Calculations with SevenNet-l3i5 in SevenNet gave the Debye temperature and bulk modulus of 6 crystals of space group Pm-3m, which are listed in the table. The mean atomic mass in the table was not a result of the calculations but followed from the formula.

\begin{tabular}{lrrr}
\hline
crystal & elastic Debye temperature (K) & mean atomic mass (u) & bulk modulus (GPa) \\
\hline
La3GaO & 191.8 & 100 & 61.14 \\
CoRu2Sn & 229.7 & 95 & 206.47 \\
Y3ScS4 & 320.4 & 55 & 95.78 \\
Fe3NiO4 & 392.9 & 36 & 138.18 \\
ZnCu3O4 & 417.3 & 40 & 168.14 \\
Zr3HfN4 & 540.2 & 64 & 248.50 \\
\hline
\end{tabular}

- The highest Debye temperature in the table belonged to Zr3HfN4 (540.2 K), the lowest to La3GaO (191.8 K).
- Where the Debye temperature was higher, the bulk modulus was mostly higher too.
- An example that did not follow was Fe3NiO4 against CoRu2Sn. The Debye temperature was 392.9 K for Fe3NiO4 and 229.7 K for CoRu2Sn, yet the bulk modulus of Fe3NiO4 (138.18 GPa) was lower than that of CoRu2Sn (206.47 GPa).